The electron affinity and band gap of films with (010) faces

Each row of the table is one of 15 films with (010) faces. The columns give the electron affinity and band gap from PBE calculations. The unnamed code was used for all of them.

| crystal | crystal structure | film | electron affinity (eV) | band gap (eV) |
|---|---|---|---|---|
| SiSn(010) | Amm2 | 10.7 Å, H-capped | 4.00 | 0.1 |
| Al5Ga5In5Sb6As9(010) | – | 10 Å, Sb at the surface | 4.07 | 0.3 |
| K2NaAlAs2(010) | Ibam | 7.6 Å | 1.35 | 0.6 |
| AlTlAsP(010) | Pm | 14.6 Å | 4.36 | 0.7 |
| SiGe(010) | Amm2 | 9.9 Å, H-capped | 3.47 | 1.0 |
| Al2GaAsP2(010) | Imm2 | 17.8 Å | 4.29 | 1.0 |
| Al3InSb2P2(010) | Cm | 8.4 Å | 4.06 | 1.1 |
| AlGaIn2P4(010) | Cm | 10.1 Å | 4.22 | 1.2 |
| Ta2O5(010) | Pmmn | 13.1 Å | 4.42 | 1.2 |
| MgCd3O4(010) | Cm | 5.3 Å | 4.48 | 1.2 |
| Al2Ga2AsP3(010) | Cm | 7.9 Å | 4.17 | 1.3 |
| In2Te2S(010) | Cm | 8.5 Å | 4.14 | 1.3 |
| MgGeP2(010) | Pna2_1 | 16.3 Å | 4.07 | 1.4 |
| Cd5Te4Se(010) | R3m | 4.6 Å | 3.56 | 1.9 |
| ZrO2(010) | Pca2_1 | 10.2 Å | 3.77 | 3.2 |

The range of the band gap runs from 0.1 eV for SiSn(010) to 3.2 eV for ZrO2(010). There is no clear tendency linking the electron affinity to the band gap here. SiSn(010) and MgGeP2(010) are a useful pair. They share nearly the same electron affinity (4.00 eV and 4.07 eV). Yet their band gap is clearly different (0.1 eV and 1.4 eV).